Calculated distance to the site's neighbours, substitution energy and change in volume per atom of point defects in crystals that contain aluminium

I used MACE with MACE-MPA-0 to calculate the distance to the site's neighbours, substitution energy and change in volume per atom for 8 point defects in crystals that contain aluminium. The table gives the values I obtained.

| crystal | crystal structure | defect | mean distance to neighbours (Å) | substitution energy (eV) | change in volume (%) |
|---|---|---|---|---|---|
| CaAl2 | cubic Laves | Ge-doped, cell of 24 atoms | 2.86 | −0.3 | −0.402 |
| YScAl4N6 | Cm | C-doped, cell of 36 atoms | 1.99 | 3.4 | 0.694 |
| AlGaAsP | R3m | Sn-doped, cell of 28 atoms | 2.59 | 1.0 | 1.164 |
| Al3BiSbAs | P3m1 | Pb-doped, cell of 24 atoms | 2.84 | 1.1 | 2.752 |
| HfAl3 | I4/mmm | Sc-doped, cell of 40 atoms | 2.89 | −0.2 | 0.179 |
| AlN | zinc blende | Mg-doped, cell of 32 atoms | 2.04 | 1.9 | 0.175 |
| AlIn2N3 | P3m1 | S-doped, cell of 36 atoms | 2.53 | 0.3 | 3.215 |
| AlIn5N6 | P3m1 | S-doped, cell of 48 atoms | 2.51 | 0.2 | 2.402 |

At the top of the range for substitution energy is C-doped YScAl4N6 with 3.4 eV, and at the bottom is Ge-doped CaAl2 with −0.3 eV. When I compared the distance to the site's neighbours with the substitution energy, a larger distance to the site's neighbours was most of the time linked to a lower substitution energy. I noticed at least one case that does not fit. With 2.84 Å, the distance to the site's neighbours of Pb-doped Al3BiSbAs is larger than the 2.51 Å of S-doped AlIn5N6, but the substitution energy of Pb-doped Al3BiSbAs is higher, at 1.1 eV against 0.2 eV. If I only take the 4 crystals that contain nitrogen, the mean substitution energy is 1.4 eV. The other crystals give a mean of 0.4 eV. I treated the defects as neutral, and the defect energies are given for exchange of atoms with the pure elements.